Surface energy and mean nearest-neighbour distance of films with (101) faces

The table below collects the surface energy and mean nearest-neighbour distance for 13 films with (101) faces, computed with PBEsol in the unnamed code.

```
crystal	crystal structure	film	surface energy (J/m²)	mean nearest-neighbour distance (Å)
HfO2(101)	P4_2/nmc	8.8 Å	1.2	2.065
Mg2Pt(101)	I4/mcm	14.7 Å	1.3	2.657
ThBiSe(101)	P4/nmm	11.6 Å	0.6	3.010
Ti4AlRu5(101)	P4/mmm	6.0 Å	3.1	2.428
BeO(101)	P4_2/mnm	7.0 Å	1.8	1.548
Ti5AlSb2(101)	I4/mcm	6.9 Å	1.8	2.705
CrAl(101)	P4/nmm	10.6 Å	2.6	2.411
ScVO4(101)	I4_1/a	8.8 Å	0.8	1.772
Al4Ni5Cu(101)	P4/mmm	11.3 Å	2.5	2.418
V8Au(101)	I4/mmm	5.8 Å	2.8	2.414
RbFe2Bi2(101)	I4/mmm	7.0 Å	0.7	2.710
ZrO2(101)	P4_2/nmc	5.9 Å	1.1	2.086
Zr2Ni(101)	I4/mcm	8.0 Å	2.0	2.587
```

Of all the crystals here, Ti4AlRu5(101) gives the highest surface energy, 3.1 J/m², and ThBiSe(101) the lowest surface energy, 0.6 J/m². Here the mean nearest-neighbour distance doesn't say much about the surface energy, and the two don't line up in any clear way. Now Ti5AlSb2(101) and RbFe2Bi2(101) are almost equal in mean nearest-neighbour distance, 2.705 Å and 2.710 Å, yet their surface energy differs clearly, 1.8 J/m² against 0.7 J/m².